The following table contains the shear modulus, formation energy and bulk modulus of 8 crystals that contain tin. None of the values are measured. They were obtained from calculations with optB88-vdW in CP2K 2026.2.

| crystal | shear modulus (GPa) | formation energy (eV/atom) | bulk modulus (GPa) |
|---|---|---|---|
| GeSnN2 (R-3m) | 70.8 | 0.51 | 128 |
| Si7Ge4Sn3 (Cm) | 46.3 | 0.10 | 61 |
| SiSn (zinc blende) | 37.8 | 0.17 | 52 |
| TaSnS4 (P2/m) | 24.5 | -0.88 | 38 |
| WSnSe2S2 (P3m1) | 23.6 | -0.34 | 40 |
| AuSnAs (C2) | 23.3 | -0.02 | 47 |
| Hf2SnS6 (C2/m) | 22.8 | -1.38 | 38 |
| CsSnI2Cl (P4/mmm) | 8.7 | -1.40 | 19 |

A higher bulk modulus usually goes together with a higher formation energy in this table. The comparison of Si7Ge4Sn3 with SiSn runs against this pattern. Although Si7Ge4Sn3 has a higher bulk modulus (61 GPa versus 52 GPa), its formation energy of 0.10 eV/atom is lower than that of SiSn (0.17 eV/atom). If the table is divided into the 3 crystals that contain sulfur and the others, the mean formation energy of the two groups is -0.87 eV/atom and -0.13 eV/atom respectively. Of all the entries, CsSnI2Cl shows the lowest formation energy and GeSnN2 the highest, with values of -1.40 eV/atom and 0.51 eV/atom respectively.